**Volume per atom and density across crystals that contain antimony**

We calculated the volume per atom and density of 12 crystals that contain antimony with PBE+D3(BJ), using VASP, and collected the results in the table below. Mean atomic masses were taken from the formulas rather than calculated.

```
crystal             volume per atom (Å³)  density (g/cm³)  mean atomic mass (u)
SbPO4 (P2_1/m)                      13.5              4.4                 36.12
Al2B2SbAsN2 (Pmm2)                  16.4              3.8                 37.53
Sc2Sb2Te3S3 (Cm)                    26.7              5.1                 81.24
Ga2SbAs (P4mm)                      22.0              6.4                 84.03
Sb2TeS2 (R-3m)                      26.1              5.5                 87.05
ScSbTe2S (Cm)                       27.3              5.5                 90.80
BiSb2S3 (P3m1)                      25.3              6.0                 91.45
InSb3Te4Se2 (R3m)                   29.2              6.5                114.84
InSb (P4/nmm)                       27.6              7.1                118.29
BiSbTeSe2 (P2/m)                    29.0              7.1                123.26
WSbBr (P-6m2)                       21.4             10.0                128.50
ScBi2SbTe6 (Cm)                     31.9              7.0                135.03
```

The mean atomic mass mostly goes up with the volume per atom. ScSbTe2S and WSbBr run the other way. The volume per atom of ScSbTe2S, at 27.3 Å³, is larger than the 21.4 Å³ of WSbBr, yet the mean atomic mass of ScSbTe2S is lower, at 90.80 u against 128.50 u. By volume per atom, ScBi2SbTe6 comes out on top with 31.9 Å³ and SbPO4 at the bottom with 13.5 Å³.